Listed below are 7 films with (11-20) faces that contain carbon together with their work function, surface energy and mean nearest-neighbour distance, as calculated with LDA using Quantum ESPRESSO.

```
crystal,crystal structure,film,work function (eV),surface energy (J/m²),mean nearest-neighbour distance (Å)
Ti2CN(11-20),R-3m,4.5 Å,4.119,3.9,2.0524
TaNbC2(11-20),R-3m,7.8 Å,4.216,3.8,2.1280
TiWCN(11-20),P3m1,5.7 Å,4.417,3.6,2.0205
TiVCN(11-20),R3m,8.8 Å,4.089,3.3,1.9733
HfMoCN(11-20),P3m1,5.9 Å,4.187,3.1,2.0552
SiC(11-20),R-3m,9.2 Å,5.083,2.8,1.6778
Zr2AlC(11-20),P6_3/mmc,4.9 Å,3.746,2.3,2.3012
```

Of all entries, Ti2CN(11-20) shows the highest surface energy and Zr2AlC(11-20) the lowest, with values of 3.9 J/m² and 2.3 J/m². The values in the table reveal no clear connection between surface energy and work function.